**Product of resistivity and mean free path, formation energy and c-axis phonon-limited resistivity at 300 K in a set of crystals of space group R-3m**

Using the unnamed code at the PBEsol level, I obtained the product of resistivity and mean free path, formation energy and c-axis phonon-limited resistivity at 300 K for 9 crystals of space group R-3m, as tabulated below.

\begin{tabular}{lrrr}
\hline
crystal & resistivity × mean free path (×10⁻¹⁶ Ω m²) & formation energy (eV/atom) & c-axis phonon-limited resistivity at 300 K (μΩ cm) \\
\hline
Sc2PSe & 14.981 & -1.71 & 24 \\
Hf2Al3Ni & 14.164 & -0.54 & 26 \\
AlInP2 & 11.824 & -0.19 & 38 \\
V2GaC & 11.952 & -0.53 & 20 \\
AlCu & 7.536 & -0.12 & 6 \\
ZrTiGe2 & 38.988 & -0.67 & 34 \\
AuSn2 & 10.206 & -0.15 & 19 \\
NbVC2 & 9.053 & -0.54 & 33 \\
W4Mo & 7.697 & -0.01 & 5 \\
\hline
\end{tabular}

Crystals with a higher formation energy tend to have a smaller product of resistivity and mean free path. An exception is found for AlInP2 and NbVC2: the formation energy of AlInP2 is higher (−0.19 eV/atom against −0.54 eV/atom), yet its product of resistivity and mean free path is larger (11.824 ×10⁻¹⁶ Ω m² against 9.053 ×10⁻¹⁶ Ω m²). At the upper end of the formation energy values lies W4Mo with −0.01 eV/atom. At the lower end lies Sc2PSe with −1.71 eV/atom.